# Computed change in volume per atom and distance to the site's neighbours of selected point defects in crystals that contain gallium

For 13 point defects in crystals that contain gallium, the change in volume per atom and distance to the site's neighbours were computed with PET-OMAD-S, using UPET. The results are given in the table.

```
crystal      crystal structure                                                               defect  change in volume (%)  mean distance to neighbours (Å)
Li2GaIr                  F-43m                                           Hg-doped, cell of 32 atoms                 1.976                           2.6713
GaIn2SbAs2                P3m1                                           Sn-doped, cell of 24 atoms                 1.456                           2.6674
Al7GaSb4As4                 Cm                                                               25% Sn                 0.226                           2.6574
Ga4InSb5                    Cm                                                               25% Zn                −1.201                           2.6291
AlGa3AsP3                 Amm2                                           Pb-doped, cell of 32 atoms                 2.010                           2.6179
Ga6InSb5As2                R3m                                                                5% Se                −0.449                           2.6097
GaSb               zinc blende                                                               25% Se                −2.003                           2.6056
GaIn2SbP2                 P3m1                                                               25% Mg                −1.155                           2.5867
GaInP2                     R3m                                                               25% Mg                −0.746                           2.4630
AlGa3P4                  P-42m  As-doped, +2.4% biaxial strain in the (001) plane, cell of 32 atoms                 0.502                           2.4481
Ta2GaC                P6_3/mmc                                            P-doped, cell of 32 atoms                 2.755                           2.3204
AlGaPN                    Pmm2                                           Zn-doped, cell of 32 atoms                −0.360                           2.1976
GaAlN2                    P3m1                                           Zn-doped, cell of 36 atoms                 0.425                           2.0031
```

We see no clear trend connecting the change in volume per atom to the distance to the site's neighbours here.